For 10 crystals of four elements, the formation energy, mean nearest-neighbour distance and density were calculated with PBE using VASP 6.6.1, and the table gives the results. No calculation enters the mean atomic mass, which the formula alone fixes.

| crystal | mean atomic mass (u) | formation energy (eV/atom) | mean nearest-neighbour distance (Å) | density (g/cm³) |
|---|---|---|---|---|
| Lu4TiSe4O4 (C2/m) | 86.7 | -2.6604 | 2.308 | 7.9 |
| ScAlIn2O6 (R3) | 39.8 | -2.3711 | 2.005 | 5.7 |
| Sr2FeRuO6 (Fm-3m) | 42.8 | -1.8990 | 2.135 | 5.8 |
| HfTi2Ta2N5 (R3m) | 70.6 | -1.3849 | 2.181 | 11.2 |
| RbPb2IO6 (Fm-3m) | 72.3 | -0.7437 | 2.202 | 7.1 |
| Zn2Cd2HgSe5 (Cm) | 95.1 | -0.5588 | 2.567 | 5.8 |
| CdHgSeS (P222_1) | 106.0 | -0.3863 | 2.616 | 6.2 |
| SnPbTeS (Pm) | 121.4 | -0.3561 | 2.850 | 6.2 |
| AuPTeI (Pmc2_1) | 120.6 | -0.0125 | 2.652 | 6.7 |
| AlInTl4Sb6 (Cm) | 140.8 | 0.0541 | 2.842 | 6.3 |

At 2.850 Å, the mean nearest-neighbour distance of SnPbTeS is the largest in the set, and at 2.005 Å, that of ScAlIn2O6 is the smallest. Crystals with a larger mean nearest-neighbour distance mostly have a higher mean atomic mass as well. Compare SnPbTeS with AlInTl4Sb6: the mean nearest-neighbour distance is 2.850 Å against 2.842 Å, while the mean atomic mass is 121.4 u against 140.8 u, so SnPbTeS has the lower mean atomic mass despite the larger mean nearest-neighbour distance.